This report covers 9 tin vacancies. Their outward shift of the neighbours and maximum shift of a host atom were obtained from MACE-MPA-0+D3(BJ) calculations carried out with MACE 0.3.16.

```
crystal	crystal structure	defect	mean outward shift of neighbours (Å)	max. shift of a host atom (Å)
Zn2SnO4	spinel	Sn vacancy, cell of 27 atoms	0.173	0.19
Zn2Sn3O8	P6_3mc	Sn vacancy, cell of 25 atoms	0.123	0.62
Ba2TiSnO6	Fm-3m	Sn vacancy, cell of 39 atoms	0.085	0.09
BaSnO3	cubic perovskite	Sn vacancy, cell of 39 atoms	0.071	0.09
GeSnO4	Pmn2_1	Sn vacancy, cell of 23 atoms	0.051	0.21
ZrSnSeS3	P3m1	Sn vacancy, cell of 23 atoms	0.020	1.14
SnS2	P6_3mc	Sn vacancy, cell of 23 atoms	0.013	1.09
HfSnS4	P3m1	Sn vacancy, cell of 23 atoms	-0.241	1.16
Sn4SeS7	R3m	Sn vacancy (next to 6 S), cell of 23 atoms	-0.353	0.85
```

The 4 crystals that contain sulfur have a mean maximum shift of a host atom of 1.06 Å, the others one of 0.24 Å. Crystals with a larger outward shift of the neighbours tend to have a smaller maximum shift of a host atom, though this is not a strict rule. The tendency does not hold for the Sn vacancy in Zn2Sn3O8 and the Sn vacancy in BaSnO3. The outward shift of the neighbours of the Sn vacancy in Zn2Sn3O8 is larger, 0.123 Å compared with 0.071 Å, but its maximum shift of a host atom, 0.62 Å, is larger than that of the Sn vacancy in BaSnO3, 0.09 Å. The Sn vacancy in ZrSnSeS3 and the Sn vacancy in Sn4SeS7 do not follow the tendency either. With 0.020 Å for the Sn vacancy in ZrSnSeS3 and -0.353 Å for the Sn vacancy in Sn4SeS7, the outward shift of the neighbours is larger for the Sn vacancy in ZrSnSeS3, while the maximum shift of a host atom is larger for the Sn vacancy in ZrSnSeS3, at 1.14 Å against 0.85 Å.